**Mean nearest-neighbour distance and minimum direct gap of films that contain lithium: calculated values**

For 7 films that contain lithium, the mean nearest-neighbour distance and minimum direct gap were calculated with SIESTA 5.4.2 at the PBE level. The results are given in the table.

| crystal | crystal structure | film | mean nearest-neighbour distance (Å) | minimum direct gap (eV) |
|---|---|---|---|---|
| Li3Al3Br2F10(110) | – | 9 Å, Br at the surface | 1.81 | 4.6 |
| LiTaO3(11-20) | R3c | 5.1 Å | 1.88 | 3.8 |
| LiCuS(11-20) | P6_3/mmc | 7.8 Å | 2.32 | 2.3 |
| Na2Li4Te3(110) | – | 8 Å, Li at the surface | 3.02 | 2.2 |
| Li3Sb(0001) | P6_3/mmc | 16.7 Å | 2.70 | 1.7 |
| Li3Bi(0001) | – | 8 Å, Li at the surface | 2.75 | 1.0 |
| NaLi2Bi(0001) | – | 8 Å, Na at the surface | 2.87 | 0.3 |

The extremes of the minimum direct gap are given by Li3Al3Br2F10(110) with 4.6 eV at the upper end and by NaLi2Bi(0001) with 0.3 eV at the lower end. Where the mean nearest-neighbour distance is larger, the minimum direct gap is mostly smaller. Not every pair fits. For Na2Li4Te3(110) the mean nearest-neighbour distance is 3.02 Å and the minimum direct gap is 2.2 eV. For Li3Bi(0001) they are 2.75 Å and 1.0 eV. The minimum direct gap of Na2Li4Te3(110) is larger, although its mean nearest-neighbour distance is larger.